### Summary of computed band gap and effective electron mass for crystals that contain magnesium

The following table contains the calculated band gap and effective electron mass for 11 crystals that contain magnesium. All values were obtained with r2SCAN+D3(BJ) in VASP 6.6.1. All crystal structures had been relaxed with r2SCAN before these calculations.

| crystal | band gap (eV) | electron mass (mₑ) |
|---|---|---|
| MgGeN2 (R3m) | 0.663 | 0.16 |
| MgSiAsP (I2_12_12_1) | 1.560 | 0.34 |
| MgZnGa2In2O8 (Pm) | 2.160 | 0.25 |
| Mg3HgSe2S2 (Pmm2) | 1.838 | 0.23 |
| MgSnAsP (I2_12_12_1) | 1.358 | 0.13 |
| MgPbAsP (I2_12_12_1) | 0.464 | 0.06 |
| Mg2GeO4 (P-3m1) | 4.275 | 0.40 |
| MgAlInO4 (Imma) | 3.381 | 0.32 |
| MgZn4O5 (R-3m) | 2.039 | 0.25 |
| MgZn2CdO4 (Pm) | 1.194 | 0.22 |
| Mg2GeSnO6 (Cc) | 2.700 | 0.39 |

- The largest band gap in the set belonged to Mg2GeO4, at 4.275 eV, while MgPbAsP had the smallest band gap, at 0.464 eV.
- A tendency was seen for the effective electron mass to be larger in crystals with a larger band gap.
- Compared with MgSiAsP, MgZnGa2In2O8 had a larger band gap (2.160 eV against 1.560 eV) but a smaller effective electron mass (0.25 mₑ against 0.34 mₑ), contrary to the trend.
- The 6 crystals that contain oxygen had a mean band gap of 2.625 eV, compared with 1.177 eV for the remainder.

Not all of the crystals considered here are known to be accessible in practice, since some exist only on paper, and calculations of this kind do not settle the question.